Calculated ionisation energy, electron affinity and band gap for films with (110) faces

For 14 films with (110) faces, the ionisation energy, electron affinity and band gap were computed at the PBEsol level with GPAW. The values are given in the table. Prior to these calculations, the structures were relaxed with r2SCAN.

| crystal | crystal structure | film | ionisation energy (eV) | electron affinity (eV) | band gap (eV) |
|---|---|---|---|---|---|
| TiRuTe(110) | half-Heusler | 10.7 Å | 4.122 | 3.8 | 0.285 |
| BiAsSe(110) | Pnma | 3.5 Å | 4.774 | 4.4 | 0.413 |
| MgPb2Te2Se(110) | I4mm | 12.6 Å | 4.548 | 4.0 | 0.529 |
| ZrSeS(110) | Imma | 10.7 Å | 5.794 | 5.2 | 0.553 |
| SrMgSe2(110) | P4/mmm | 11.8 Å | 4.604 | 3.5 | 1.070 |
| InSb(110) | zinc blende | 4.6 Å | 4.711 | 3.6 | 1.122 |
| BeSiAs2(110) | I-42d | 3.8 Å | 5.577 | 4.2 | 1.346 |
| MgTe(110) | rock salt | 4.2 Å | 5.086 | 3.6 | 1.498 |
| CaC2(110) | I4/mmm | 8.1 Å | 4.956 | 3.5 | 1.498 |
| LiInO2(110) | I4_1/amd | 6.1 Å | 5.522 | 3.9 | 1.650 |
| AlN(110) | zinc blende | 9.3 Å | 5.681 | 3.0 | 2.655 |
| LiSi2N3(110) | Cmc2_1 | 9.2 Å | 5.327 | 1.7 | 3.630 |
| Li3ICl2(110) | I4/mmm | 13.7 Å | 6.203 | 1.4 | 4.814 |
| LiCl(110) | rock salt | 3.6 Å | 6.688 | 1.0 | 5.678 |

The highest ionisation energy in the table was found for LiCl(110), at 6.688 eV, and the lowest for TiRuTe(110), at 4.122 eV. A larger band gap was, as a rule, accompanied by a higher ionisation energy. The tendency did not hold for MgTe(110) compared with ZrSeS(110): with a larger band gap (1.498 eV against 0.553 eV), MgTe(110) had a lower ionisation energy, 5.086 eV against 5.794 eV.